### Values of transverse speed of sound and elastic constant C12 across crystals that contain tellurium

Using GPAW at the WC level, we calculated the transverse speed of sound and elastic constant C12 of 8 crystals that contain tellurium. The table summarizes the results. Mean atomic masses follow from the composition and are not outputs of the calculations.

```
crystal,structure,transverse speed of sound (km/s),mean atomic mass (u),C12 (GPa)
SrTe,rock salt,2.10,108,10.5
MgTe,wurtzite,1.70,76,30.9
MgTe,zinc blende,1.74,76,31.9
CdTe,wurtzite,1.54,120,34.6
HgTe,wurtzite,1.31,164,35.5
BeTe,wurtzite,2.80,68,36.0
HgTe,zinc blende,1.32,164,36.9
ZnTe,wurtzite,2.04,96,37.8
```

Knowing the elastic constant C12 of a crystal in this table says little about its mean atomic mass. Averaged over the 5 crystals that have the wurtzite structure, the elastic constant C12 is 35.0 GPa. The remaining crystals average 26.4 GPa. Going down the group for the varied element, the elastic constant C12 changes direction along the way (ZnTe 37.8 GPa, CdTe 34.6 GPa, HgTe (wurtzite) 35.5 GPa). The highest elastic constant C12 belongs to ZnTe (37.8 GPa), the lowest to SrTe (10.5 GPa).